# Table of effective hole mass and elastic constant C12 for crystals that contain hydrogen

For 11 crystals that contain hydrogen I computed the effective hole mass and elastic constant C12 with PBEsol. The calculations were carried out in the unnamed plane-wave code, and the table summarizes the results.

| crystal | structure | hole mass (mₑ) | C12 (GPa) |
|---|---|---|---|
| Sr2CaGa3Sn3H3 | R3 | 0.07 | 31.9 |
| RbGaSbH | P3m1 | 0.10 | 20.8 |
| Ba8As4H2O | I4/mmm | 0.31 | 23.4 |
| Li2HCl | R-3m | 0.74 | 25.4 |
| Li4AsH | I4_1/a | 0.98 | 22.8 |
| La2HSe2F | P-6m2 | 0.99 | 64.8 |
| La2HS2F | P-6m2 | 1.04 | 78.1 |
| AlHO2 | Pa-3 | 1.08 | 107.7 |
| Li4PH | I4_1/a | 1.30 | 23.0 |
| NaH | rock salt | 1.40 | 12.3 |
| La2HSeSF | P-6m2 | 1.69 | 71.1 |

The calculated effective hole mass is smallest for Sr2CaGa3Sn3H3, with 0.07 mₑ, and largest for La2HSeSF, with 1.69 mₑ. In this table I find no clear relation between the elastic constant C12 and the effective hole mass. I note that such calculations cannot tell whether each of these crystals can actually be made, and some exist only as hypothetical structures.